**Maximum atomic spin moment, density of states near the Fermi level and work function across sheets that contain chromium**

Calculated maximum atomic spin moment, density of states near the Fermi level and work function for 11 sheets that contain chromium follow. Method: rev-vdW-DF2, program: VASP 6.6.1.

```
crystal,form,max. spin moment of an atom (μB),DOS within 0.2 eV of the Fermi level (states/eV per atom),work function (eV)
MnCrP2S6,single layer,3.9,0.22,4.66
CrCuTe2,2 layers,3.0,0.63,4.74
NbCrTe4,single layer,2.5,0.51,4.83
TiCrTe4,single layer,2.6,0.41,5.09
TaCrSe4,single layer,2.6,0.37,5.28
CrTe2,5 layers,2.7,0.54,5.29
NbCrSe4,single layer,2.5,0.44,5.30
HfCrTe2S2,single layer,2.6,0.39,5.42
NbCrSe2S2,2 layers,2.4,0.44,5.49
CrAsSe4,2 layers,2.3,0.49,5.74
TiCrS4,2 layers,2.2,0.34,6.15
```

The table shows maximum atomic spin moment falling as work function rises. Crystals with a larger work function mostly have a smaller maximum atomic spin moment. The tendency does not hold for CrTe2 and NbCrTe4. Despite a larger work function (5.29 eV against 4.83 eV), CrTe2 has a larger maximum atomic spin moment, 2.7 μB against 2.5 μB. At the top of the maximum atomic spin moment range is MnCrP2S6 with 3.9 μB. At the bottom is TiCrS4 with 2.2 μB.